Films that contain gold and their work function and density of states near the Fermi level

What we had here were 14 films that contain gold, and for each of them we calculated the work function and density of states near the Fermi level with LDA, using VASP. The geometries came from an earlier relaxation with PBE.

```
crystal           crystal structure                     film  work function (eV)  DOS within 0.2 eV of the Fermi level (states/eV per atom)
KNaAu2(110)                  P4/mmm                    8.0 Å                3.59                                                       0.14
Cu5Au(001)                        –  13 Å, Cu at the surface                5.10                                                       0.30
CuAuSb(100)                       –   8 Å, Au at the surface                4.75                                                       0.32
Na3Au2Hg(001)                     –   8 Å, Au at the surface                3.45                                                       0.35
Mg2Cu3Au(001)                     –  13 Å, Mg at the surface                3.77                                                       0.35
Mg3Au(0001)                       –   8 Å, Mg at the surface                3.51                                                       0.43
CoAuSi4(11-20)                 R-3m                    3.9 Å                4.96                                                       0.51
Mg2MnAu(0001)                     –   8 Å, Mn at the surface                3.96                                                       0.53
Co2CuAuSi4(010)                   –  12 Å, Au at the surface                4.61                                                       0.53
InCuAuSb(11-20)                P3m1                    8.6 Å                4.77                                                       0.55
Lu3AuHg2Sn3(110)                  –   7 Å, Hg at the surface                4.54                                                       0.59
LuAuSn(110)                       –   7 Å, Au at the surface                4.48                                                       0.98
Ni2Cu3Au(001)                     –  13 Å, Ni at the surface                5.43                                                       1.03
Y3AgAu(100)                       –   8 Å, Au at the surface                3.60                                                       1.33
```

The densities of states near the Fermi level and work functions in the table did not line up in any clear way. For density of states near the Fermi level, the range ran from 0.14 states/eV per atom for KNaAu2(110) up to 1.33 states/eV per atom for Y3AgAu(100).